For 10 crystals of space group P4/mmm, we calculated the degree of spin polarisation near the Fermi level and density of states near the Fermi level with PBEsol, running GPAW 26.7.0. Here is what came out. All geometries come from an earlier relaxation with PBE. The mean atomic mass is given by the formula of each crystal and is not an output of the calculations.

| crystal | degree of spin polarisation (%) | DOS within 0.2 eV of the Fermi level (states/eV per atom) | mean atomic mass (u) |
|---|---|---|---|
| FeAuIr6 | 30 | 1.3 | 176 |
| YCoPb5 | 29 | 0.6 | 169 |
| FeNiAu2 | 77 | 1.3 | 127 |
| Fe2PdIr | 5 | 1.1 | 103 |
| TiNb3Co4 | 26 | 1.0 | 70 |
| Mn6GeSn | 2 | 1.1 | 65 |
| Fe3CoNi2 | 52 | 0.9 | 57 |
| La2AlRuO6 | 2 | 0.3 | 50 |
| TiAlCo2 | 32 | 0.6 | 48 |
| Ti2AlCo | 7 | 1.2 | 45 |

We see no clear relation between the degree of spin polarisation near the Fermi level and the mean atomic mass in this table. For the 4 crystals that contain iron, the degree of spin polarisation near the Fermi level comes to 41 % on average, against 16 % for the remaining ones.